For 16 films that contain molybdenum we calculated the mean nearest-neighbour distance and surface energy with PET-OMAD-S in UPET, and the table collects the results.

```
crystal,crystal structure,film,mean nearest-neighbour distance (Å),surface energy (J/m²)
Mo5As4(110),I4/m,20.3 Å,2.5091,1.050
MoC(11-20),WC type,7.3 Å,2.0911,3.601
LiMoC2(11-20),R-3m,6.1 Å,1.9950,1.327
Ag2Mo3(100),C2/m,13.6 Å,2.5070,2.622
HfMoAs4(010),Cm,5.0 Å,2.5513,1.576
VMoN2(11-20),P-6m2,8.5 Å,2.0053,2.164
Zr2HfMoC4(010),Cm,8.1 Å,2.1413,3.116
RuMo(11-20),WC type,6.8 Å,2.5813,2.897
WMoSi2Ge2(010),Cmmm,16.2 Å,2.5881,1.884
WMo3(110),P4/mmm,6.7 Å,2.6559,3.199
TiTaMo2(010),Imm2,6.7 Å,2.6149,2.659
NbMoN2(11-20),P-6m2,4.4 Å,2.0058,2.002
MoP(11-20),WC type,6.4 Å,2.3982,2.535
RbMo3Te3(0001),P6_3/m,4.6 Å,2.7662,0.758
TaMo2SbN2(110),P4mm,4.4 Å,2.0329,1.092
ZrMoN2(11-20),P-6m2,8.8 Å,2.1037,2.308
```

The surface energy spans from 0.758 J/m² for RbMo3Te3(0001) up to 3.601 J/m² for MoC(11-20). Sorting by mean nearest-neighbour distance tells you little about the surface energy. The two don't follow each other in any obvious way in this set. For HfMoAs4(010) and RuMo(11-20) the mean nearest-neighbour distance is almost equal, 2.5513 Å versus 2.5813 Å. The surface energy is not: 1.576 J/m² versus 2.897 J/m².